This table covers 12 crystals of space group P6_3/mmc. For each it gives mean nearest-neighbour distance, density, elastic constant C13 and bulk modulus, as calculated with PET-OMat-S using UPET 0.3.1.

| crystal | mean nearest-neighbour distance (Å) | density (g/cm³) | C13 (GPa) | bulk modulus (GPa) |
|---|---|---|---|---|
| Na2SnPb | 3.17 | 4.97 | 9 | 23 |
| Na2LiSn | 3.11 | 2.61 | 11 | 20 |
| SrRhAs | 2.74 | 6.18 | 34 | 67 |
| Zr2NbC | 2.50 | 6.86 | 76 | 137 |
| Zr2VC | 2.46 | 6.25 | 78 | 119 |
| Zr2TaC | 2.50 | 9.04 | 81 | 148 |
| TiAs | 2.57 | 5.84 | 92 | 118 |
| AlW2N | 2.34 | 13.13 | 116 | 242 |
| Ti4SiN3 | 2.17 | 4.94 | 154 | 220 |
| Nb2RuC | 2.34 | 8.78 | 159 | 232 |
| Cr4AlN3 | 2.09 | 5.72 | 170 | 199 |
| Mn2Mo | 2.45 | 9.25 | 186 | 258 |

Of these crystals, Mn2Mo has the highest bulk modulus, at 258 GPa. Na2LiSn has the lowest bulk modulus, at 20 GPa. Where the elastic constant C13 is higher, the bulk modulus is mostly higher as well. An exception is Cr4AlN3. It has a higher elastic constant C13 than AlW2N (170 GPa and 116 GPa), yet a lower bulk modulus (199 GPa and 242 GPa). The bulk modulus grows at every step along Zr2VC 119 GPa, Zr2NbC 137 GPa, Zr2TaC 148 GPa, where one element moves down its group.